Table of formation energy, Fermi velocity and mean nearest-neighbour distance for crystals of two elements

The table lists the formation energy, Fermi velocity and mean nearest-neighbour distance of 11 crystals of two elements, calculated with LDA in GPAW 26.7.0.

| crystal | formation energy (eV/atom) | mean Fermi velocity (×10⁵ m/s) | mean nearest-neighbour distance (Å) |
|---|---|---|---|
| SiGe2 (fluorite) | 0.36 | 11.8 | 2.63 |
| ZnAg (WC type) | −0.05 | 11.5 | 2.69 |
| AuSn2 (I4/mmm) | −0.09 | 9.8 | 2.96 |
| GaTe (NiAs type) | −0.23 | 9.8 | 2.89 |
| Al2Ni (Immm) | −0.41 | 7.8 | 2.50 |
| CoSi2 (fluorite) | −0.61 | 7.7 | 2.29 |
| VMo2 (I4/mmm) | −0.13 | 7.0 | 2.63 |
| MoB2 (P6/mmm) | −0.35 | 6.7 | 1.94 |
| Al2Co (antifluorite) | −0.34 | 5.8 | 2.41 |
| MgSe2 (CdI2 type) | −0.46 | 4.1 | 2.64 |
| ZrCl (wurtzite) | −1.13 | 2.8 | 2.54 |

In this table, Fermi velocity and formation energy tend to rise together. The tendency does not hold for CoSi2 and Al2Co. With 7.7 ×10⁵ m/s against 5.8 ×10⁵ m/s, CoSi2 leads in Fermi velocity, while its formation energy of −0.61 eV/atom is lower than the −0.34 eV/atom of Al2Co.